Here we summarize PBE calculations in CP2K 2026.2 of the densities of states near the Fermi level for 12 crystals of space group R-3m that contain carbon. The structures used here come from an earlier relaxation with PBEsol. The mean atomic mass is not a result of the calculations. It follows directly from the formula.

```
crystal    DOS within 0.2 eV of the Fermi level (states/eV per atom)  mean atomic mass (u)
Hf4C3N                                                         0.146                 95.50
Hf4WC5                                                         0.193                 95.79
Ti4C3N                                                         0.203                 30.19
Zr2Hf2WC5                                                      0.224                 78.33
Zr5C2N3                                                        0.235                 52.22
Hf5Al2C3                                                       0.250                 98.24
HfTa4C5                                                        0.274                 96.23
Nb2CN                                                          0.311                 52.96
ZrNb3C4                                                        0.323                 52.25
Hf2WMo2C5                                                      0.414                 79.28
Nb4VC5                                                         0.421                 48.26
Nb2V2WC5                                                       0.511                 53.16
```

The density of states near the Fermi level spans from 0.146 states/eV per atom for Hf4C3N to 0.511 states/eV per atom for Nb2V2WC5. The mean atomic mass and the density of states near the Fermi level do not show any clear connection across these crystals. Taking only the 4 crystals that contain niobium, the mean density of states near the Fermi level is 0.392 states/eV per atom. The remaining crystals average 0.242 states/eV per atom. Not every crystal here is known to be makeable. Calculations like these cannot show that, and some of the crystals exist only on paper.